Crystals of space group Cmm2: band gaps from calculation

The table lists the calculated band gaps of 11 crystals of space group Cmm2, obtained at the HSE06 level with the unnamed plane-wave code. The calculations started from structures that had already been relaxed with PBEsol. The average atomic mass came from the formula alone, not from the calculations.

| crystal | mean atomic mass (u) | band gap (eV) |
|---|---|---|
| Cs3Rb3IBr2Cl3 | 87 | 5.4 |
| HfSiGe2O8 | 40 | 4.2 |
| ZrSiGe2O8 | 33 | 4.1 |
| SiGe2SnO8 | 35 | 3.7 |
| Mg3Zn2Hg3Se8 | 90 | 1.6 |
| Zn2Cd3Hg3Se8 | 106 | 1.1 |
| Zn2Hg3Pb3Se8 | 124 | 0.9 |
| Al2In2Sb3As | 90 | 0.9 |
| Nb2VWO8 | 46 | 0.0 |
| HfTi2WO8 | 49 | 0.0 |
| HfNb2WO8 | 56 | 0.0 |

The 3 crystals that contain germanium had a mean band gap of 4.0 eV, the rest one of 1.2 eV. In this table, the band gap and the mean atomic mass showed no clear relation to each other.